For each of 18 films with (001) faces, the table records the surface energy, electron affinity and minimum direct gap as calculated with HSE06 in VASP.

```
crystal	crystal structure	film	surface energy (J/m²)	electron affinity (eV)	minimum direct gap (eV)
GaBiO3(001)	Pcca	5.0 Å	0.9	2.29	3.6
Ca2PN3(001)	Cmce	11.2 Å	1.2	1.25	3.5
TlCl(001)	rock salt	15.8 Å	0.1	2.44	3.5
TaGaO4(001)	P2/c	12.4 Å	1.5	3.36	4.6
Li9BiSb2(001)	Immm	6.9 Å	0.6	3.34	1.0
RhSbS(001)	P2_13	12.0 Å	1.1	4.45	0.9
Ta2ZnO6(001)	P4_2/mnm	4.6 Å	2.7	6.71	2.3
GeN2(001)	Pa-3	11.7 Å	1.8	3.08	3.0
ZnMoO4(001)	P2/c	9.7 Å	0.6	4.27	4.8
Ta2O5(001)	C2/c	8.0 Å	1.6	4.97	4.6
Li2O(001)	Pnma	8.7 Å	0.6	0.88	3.8
BaMoO4(001)	I4_1/a	12.6 Å	0.4	2.38	5.6
Sr2NF(001)	Fd-3m	13.2 Å	0.5	1.27	1.7
ZnGeO3(001)	Pnma	5.0 Å	1.1	4.34	3.4
Sr3SiO(001)	Pnma	14.1 Å	0.6	1.47	0.4
ScVO4(001)	I4_1/a	13.2 Å	0.5	4.84	4.1
BaTiS4(001)	C2/c	13.9 Å	0.3	3.49	2.4
SiN2(001)	Pa-3	8.9 Å	2.5	1.85	4.8
```

Within this set, knowing the surface energy of a crystal says little about its electron affinity.